Here we list 12 point defects in crystals that contain oxygen together with their defect formation energy, maximum shift of a host atom and gap between filled and empty levels. The values are results of r2SCAN calculations that we run in the unnamed plane-wave code.

| crystal | crystal structure | defect | defect formation energy (eV) | max. shift of a host atom (Å) | gap between filled and empty levels (eV) |
|---|---|---|---|---|---|
| TiSi2O6 | C222 | O vacancy (next to 2 Si), cell of 35 atoms | 5.856 | 0.36 | 3.981 |
| Sc2GaInO6 | R3 | In-on-Sc antisite (site 1 of 2), cell of 40 atoms | 5.002 | 0.06 | 3.779 |
| Sc2AsPO8 | I-4m2 | O vacancy (next to 1 P), cell of 47 atoms | 5.017 | 0.14 | 3.358 |
| YScSi2O7 | C2/m | O vacancy (site 5 of 5), cell of 43 atoms | 6.230 | 0.22 | 3.343 |
| ZnBe5O6 | Cm | O vacancy (site 1 of 6), cell of 35 atoms | 8.038 | 0.04 | 3.305 |
| Zr2HfSiO8 | Cmmm | Zr-on-Hf antisite, cell of 48 atoms | 0.204 | 0.02 | 3.059 |
| Ga3InO6 | Cm | In-on-Ga antisite (site 2 of 3), cell of 30 atoms | 1.408 | 0.18 | 2.529 |
| MgZnO2 | R-3m | O vacancy, cell of 51 atoms | 5.669 | 0.20 | 2.401 |
| Ti2AlCuO6 | R3 | O vacancy (site 1 of 2), cell of 39 atoms | 5.346 | 0.84 | 1.027 |
| Mn2O3 | Ia-3 | O vacancy, cell of 39 atoms | 3.645 | 0.23 | 0.028 |
| SnSiO4 | C222_1 | Cu interstitial, cell of 25 atoms | 2.018 | 0.20 | 0.000 |
| SrTa2O6 | P4/mmm | Sr vacancy, cell of 35 atoms | 10.118 | 0.08 | 0.000 |

On average, the gap between filled and empty levels comes to 3.493 eV for the 3 crystals that contain scandium and to 1.814 eV for the rest. Sorting by maximum shift of a host atom does not bring the gap between filled and empty levels values into any clear order. The defects are neutral, and their energies refer to atoms exchanged with the pure elements.